# Maximum gap near the Fermi level and maximum atomic spin moment across aluminium-doped crystals

We look at 15 aluminium-doped crystals. Their maximum gap near the Fermi level and maximum atomic spin moment were calculated with PBE. The code was VASP.

```
crystal     crystal structure                             defect  max. gap near the Fermi level (eV)  max. spin moment of an atom (μB)
SiGeO4                    I-4         Al-doped, cell of 30 atoms                               4.375                             0.150
ZrNiF6                  Fm-3m         Al-doped, cell of 32 atoms                               1.259                             1.511
MgMnZn2Cl8                  –  Al-doped, sheet, cell of 36 atoms                               1.883                             4.282
Ba2ZrPbO6              P4/mmm         Al-doped, cell of 40 atoms                               1.117                             0.112
ZnSnO3                   C2/m         Al-doped, cell of 30 atoms                               0.936                             0.284
MgGeN2                   P3m1         Al-doped, cell of 36 atoms                               0.224                             0.222
HfTiGe2O8               I-4m2         Al-doped, cell of 24 atoms                               2.743                             0.129
Sn3N4                   Fd-3m         Al-doped, cell of 28 atoms                               0.378                             0.085
Ge3N4                   I-43d         Al-doped, cell of 28 atoms                               1.606                             0.061
Si3Ge2O10                  C2         Al-doped, cell of 30 atoms                               4.357                             0.158
Na6Sn2S7                 C2/c         Al-doped, cell of 30 atoms                               1.921                             0.255
ZrHfGe2O8                 I-4         Al-doped, cell of 24 atoms                               3.873                             0.106
Si2PbN4                 I-42d         Al-doped, cell of 28 atoms                               0.959                             0.061
ZnCdGeSnO6                 R3         Al-doped, cell of 40 atoms                               1.583                             0.073
Ge2SnN4                    Cc         Al-doped, cell of 28 atoms                               0.738                             0.097
```

3 crystals here contain zinc. Their mean maximum atomic spin moment is 1.546 μB. For the others, it is 0.246 μB. Knowing the maximum atomic spin moment of a crystal here does not help to guess its maximum gap near the Fermi level.